### Crystals that contain lithium compared by minimum optical phonon frequency, maximum zone-centre phonon frequency without LO shift and volume per atom

We calculated the minimum optical phonon frequency, maximum zone-centre phonon frequency without LO shift and volume per atom of 8 crystals that contain lithium with PBE in VASP, and the table summarizes the results.

```
crystal,structure,min. optical phonon at Γ (cm⁻¹),"max. phonon at Γ, no LO shift (cm⁻¹)",volume per atom (Å³)
Li2CS3,P6_3/mcm,64.1,856.48,16.2
BaLiGaF6,P312,67.4,503.32,15.3
LiCuF2,P4/mmm,-165.9,404.13,11.1
LiPd,WC type,187.2,388.00,14.1
LiCl,wurtzite,74.2,363.10,21.0
LiMg2Pt,Heusler,154.2,355.70,16.6
LiCuCl2,P4/mmm,14.4,209.91,17.0
Li2PdI6,I4/mmm,-189.3,203.67,36.3
```

Crystals with a larger volume per atom mostly have a lower maximum zone-centre phonon frequency without LO shift, though this is a tendency and not a strict rule. Compare Li2CS3 with LiCuF2. Although Li2CS3 has the larger volume per atom (16.2 Å³ versus 11.1 Å³), its maximum zone-centre phonon frequency without LO shift of 856.48 cm⁻¹ is higher than the 404.13 cm⁻¹ of LiCuF2.

In the phonon table, negative frequencies are the usual way of writing imaginary ones. An imaginary frequency means the structure is not stable in this form.